### Minimum direct gaps for a set of crystals that contain oxygen

The values of minimum direct gaps in this table are calculated, not measured. They come from revPBE+D3(BJ) runs in CP2K 2026.2 for 6 crystals that contain oxygen. Structures were relaxed beforehand with LDA. The mean atomic mass needs no calculation. The formula fixes it.

\begin{tabular}{lrrr}
\hline
crystal & structure & minimum direct gap (eV) & mean atomic mass (u) \\
\hline
Ba2SbPO6 & Fm-3m & 2.904 & 52 \\
InHO2 & Pmn2\_1 & 2.362 & 37 \\
CeO2 & I4\_1/amd & 1.550 & 57 \\
LiAsO3 & R-3 & 3.875 & 26 \\
SiO2 & Ima2 & 6.120 & 20 \\
SiGeO4 & Pc & 4.972 & 27 \\
\hline
\end{tabular}

Of all entries, SiO2 shows the largest minimum direct gap (6.120 eV). The smallest minimum direct gap belongs to CeO2 (1.550 eV). Sorting by minimum direct gap roughly sorts by mean atomic mass in the opposite direction. The match is not exact. Ba2SbPO6 and InHO2 do not fit the tendency. The minimum direct gap is 2.904 eV for Ba2SbPO6 and 2.362 eV for InHO2. The mean atomic mass is 52 u for Ba2SbPO6 and 37 u for InHO2, so the mean atomic mass of Ba2SbPO6 is higher.